# Computed formation energy and band gap for crystals that contain oxygen

The table holds 11 crystals that contain oxygen. It lists their formation energy and band gap. Quantum ESPRESSO was used to compute these with PBEsol.

| crystal | structure | formation energy (eV/atom) | band gap (eV) |
|---|---|---|---|
| BaCaTiNbO6 | Pmmm | -3.07 | 0.00 |
| HfTi2WO8 | Pmmm | -2.86 | 0.00 |
| TiMnO3 | R-3 | -2.47 | 0.77 |
| Ba3Ti2O7 | Fmm2 | -3.14 | 2.15 |
| ZrHfSn2O8 | P422 | -2.60 | 2.93 |
| ScFeO3 | P4mm | -2.14 | 0.00 |
| Zr2PbO3 | P-6m2 | -2.21 | 0.00 |
| LaCdPO | R-3m | -1.82 | 1.27 |
| Rb6CuAuO2 | P-6m2 | -0.50 | 1.06 |
| Nb3WO8 | P2/m | -2.43 | 0.00 |
| CaLi2Ta2O7 | I4/mmm | -2.85 | 2.13 |

A similar formation energy does not mean a similar band gap. HfTi2WO8 and CaLi2Ta2O7 show this. Their formation energies are -2.86 eV/atom and -2.85 eV/atom, their band gaps 0.00 eV and 2.13 eV. The formation energy and the band gap seem unrelated in this set.